## Films that contain nitrogen: electron affinity and band gap

All values in the table below are results of calculations with LAK in VASP. They give the electron affinity and band gap of 6 films that contain nitrogen. Before these calculations, the structures were relaxed with LDA.

\begin{tabular}{lrrrr}
\hline
crystal & crystal structure & film & electron affinity (eV) & band gap (eV) \\
\hline
TaNO(001) & P2\_1/c & 10.1 Å & 4.9 & 2.3 \\
Si3N4(0001) & P6\_3/m & 7.2 Å & 3.5 & 2.5 \\
Al4As3N(10-10) & – & 14 Å, N at the surface & 3.2 & 1.7 \\
LuYN2(110) & P4/mmm & 7.1 Å & 2.5 & 0.9 \\
Sc2AlN3(001) & Cmcm & 4.3 Å & 1.9 & 1.7 \\
NaCNO(11-20) & R3m & 5.2 Å & 1.3 & 4.9 \\
\hline
\end{tabular}

Of all crystals listed, TaNO(001) has the largest electron affinity (4.9 eV) and NaCNO(11-20) the smallest (1.3 eV). For the crystals in the table, the band gap does not follow the electron affinity in any evident way.